For 8 crystals that contain copper, the effective electron mass and band gap were computed with rSCAN. The program used was GPAW. The table summarises the results. All structures had been relaxed beforehand, using PBE. We should point out that the mean atomic mass is simply obtained from the formula and was not calculated.

| crystal | electron mass (mₑ) | band gap (eV) | mean atomic mass (u) |
|---|---|---|---|
| GaCuAsBr (I2_12_12_1) | 0.08 | 0.360 | 72.0 |
| AlGaCu2Se4 (I-4) | 0.11 | 0.762 | 67.5 |
| GaCuAsCl (I2_12_12_1) | 0.12 | 0.495 | 60.9 |
| CuI (zinc blende) | 0.18 | 1.517 | 95.2 |
| AlCuSiSe4 (I-4) | 0.22 | 2.055 | 62.1 |
| AlCuS2 (I-42d) | 0.23 | 2.089 | 38.7 |
| Al2CuAgS4 (I-4) | 0.23 | 2.024 | 44.2 |
| TaCu3SeS3 (R3m) | 1.18 | 1.960 | 68.3 |

In most cases, a crystal whose band gap is larger also has an effective electron mass that is larger. The tendency does not hold for every pair. Compare AlCuSiSe4 and TaCu3SeS3: AlCuSiSe4 has the larger band gap (2.055 eV against 1.960 eV), while its effective electron mass is smaller (0.22 mₑ against 1.18 mₑ). It is useful to divide the table into two groups. For the 3 crystals that contain sulfur, the mean effective electron mass is 0.55 mₑ. For the other crystals it is 0.14 mₑ. Whether all of these crystals can be made is a question that calculations of this kind do not answer. Some of them exist only on paper.